The table lists the calculated minimum direct gaps of 8 crystals of space group Immm that contain chlorine, obtained with HSE06@PBE in GPAW 26.7.0. The crystal structures were relaxed beforehand with PBEsol. The mean atomic mass is not a calculated result but follows from the chemical formula.

\begin{tabular}{lrr}
\hline
crystal & mean atomic mass (u) & minimum direct gap (eV) \\
\hline
Ag5I2Cl3 & 89.95 & 1.92 \\
Ag5Br2Cl3 & 80.55 & 2.25 \\
Rb5Br2Cl3 & 69.35 & 5.68 \\
K5Br2Cl3 & 46.16 & 5.82 \\
Na5Br2Cl3 & 38.11 & 5.49 \\
K4NaCl5 & 35.66 & 6.41 \\
K3Na2Cl5 & 34.05 & 6.41 \\
Li5BrCl4 & 25.64 & 6.86 \\
\hline
\end{tabular}

- The largest minimum direct gap, 6.86 eV, belongs to Li5BrCl4, the smallest, 1.92 eV, to Ag5I2Cl3.
- Crystals with a higher mean atomic mass generally have a smaller minimum direct gap.
- Although the mean atomic mass of Rb5Br2Cl3 is higher than that of Na5Br2Cl3 (69.35 u against 38.11 u), its minimum direct gap is larger (5.68 eV against 5.49 eV).